The table lists longitudinal speed of sound, mean nearest-neighbour distance and density for 6 crystals of space group F-43m. All values were calculated with PBE+U in the unnamed plane-wave code.

| crystal | longitudinal speed of sound (km/s) | mean nearest-neighbour distance (Å) | density (g/cm³) |
|---|---|---|---|
| SiGeO4 | 8.694 | 1.635 | 2.369 |
| TiSiO4 | 8.890 | 1.662 | 1.843 |
| SnSiO4 | 7.230 | 1.671 | 2.561 |
| ZrSiO4 | 7.789 | 1.688 | 2.137 |
| HfGeO4 | 5.917 | 1.784 | 3.376 |
| BaSrZrTiO6 | 7.151 | 2.182 | 5.576 |

Sorting by longitudinal speed of sound roughly reverses the order by density. The crystals with a higher longitudinal speed of sound mostly show a lower density. The trend fails for SiGeO4 and ZrSiO4. By longitudinal speed of sound, SiGeO4 is ahead: 8.694 km/s against 7.789 km/s. By density, the result is higher for SiGeO4: 2.369 g/cm³ against 2.137 g/cm³. SnSiO4 and BaSrZrTiO6 match closely in longitudinal speed of sound (7.230 km/s, 7.151 km/s). They part clearly in density (2.561 g/cm³, 5.576 g/cm³).